Here we collect 12 point defects in crystals that contain arsenic and list their distance to the site's neighbours, density of states near the Fermi level and change in volume per atom. All values were calculated with PBEsol, using GPAW 26.7.0.

```json
[
  {"crystal": "GaMoAs", "crystal structure": "I4mm", "defect": "20% Pb", "mean distance to neighbours (Å)": 3.097, "DOS within 0.4 eV of the Fermi level (states/eV per atom)": 0.470, "change in volume (%)": 9.80},
  {"crystal": "YAs", "crystal structure": "rock salt", "defect": "Ge-doped, cell of 32 atoms", "mean distance to neighbours (Å)": 2.882, "DOS within 0.4 eV of the Fermi level (states/eV per atom)": 0.221, "change in volume (%)": 0.04},
  {"crystal": "TaNb2MoAs8", "crystal structure": "Cm", "defect": "6.25% Al", "mean distance to neighbours (Å)": 2.800, "DOS within 0.4 eV of the Fermi level (states/eV per atom)": 0.313, "change in volume (%)": 0.09},
  {"crystal": "Li4Fe4As3P", "crystal structure": "Amm2", "defect": "12.5% Au", "mean distance to neighbours (Å)": 2.792, "DOS within 0.4 eV of the Fermi level (states/eV per atom)": 0.590, "change in volume (%)": 0.45},
  {"crystal": "ZrTiAs2", "crystal structure": "P-6m2", "defect": "Si-doped, cell of 32 atoms", "mean distance to neighbours (Å)": 2.730, "DOS within 0.4 eV of the Fermi level (states/eV per atom)": 0.432, "change in volume (%)": 0.00},
  {"crystal": "Ga2SbAs", "crystal structure": "R3m", "defect": "Te-doped, cell of 28 atoms", "mean distance to neighbours (Å)": 2.712, "DOS within 0.4 eV of the Fermi level (states/eV per atom)": 0.127, "change in volume (%)": 1.25},
  {"crystal": "LiCoAs", "crystal structure": "P4/nmm", "defect": "25% Ga", "mean distance to neighbours (Å)": 2.663, "DOS within 0.4 eV of the Fermi level (states/eV per atom)": 0.639, "change in volume (%)": 1.06},
  {"crystal": "Cu2As", "crystal structure": "P4/nmm", "defect": "25% P", "mean distance to neighbours (Å)": 2.519, "DOS within 0.4 eV of the Fermi level (states/eV per atom)": 0.325, "change in volume (%)": -2.17},
  {"crystal": "Rb2Zn3GeAs4", "crystal structure": "C222", "defect": "12.5% S", "mean distance to neighbours (Å)": 2.512, "DOS within 0.4 eV of the Fermi level (states/eV per atom)": 0.164, "change in volume (%)": 0.38},
  {"crystal": "SrCu2As2", "crystal structure": "P-3m1", "defect": "25% S", "mean distance to neighbours (Å)": 2.414, "DOS within 0.4 eV of the Fermi level (states/eV per atom)": 0.510, "change in volume (%)": -2.62},
  {"crystal": "CaFe2As2", "crystal structure": "I4/mmm", "defect": "25% Ru", "mean distance to neighbours (Å)": 2.377, "DOS within 0.4 eV of the Fermi level (states/eV per atom)": 0.593, "change in volume (%)": 3.02},
  {"crystal": "InBAsP", "crystal structure": "P3m1", "defect": "Sn-doped, cell of 36 atoms", "mean distance to neighbours (Å)": 2.352, "DOS within 0.4 eV of the Fermi level (states/eV per atom)": 0.109, "change in volume (%)": 0.61}
]
```

The change in volume per atom and the density of states near the Fermi level of these crystals do not follow each other in any clear way. The density of states near the Fermi level runs from 0.109 states/eV per atom for Sn-doped InBAsP up to 0.639 states/eV per atom for LiCoAs with 25% Ga.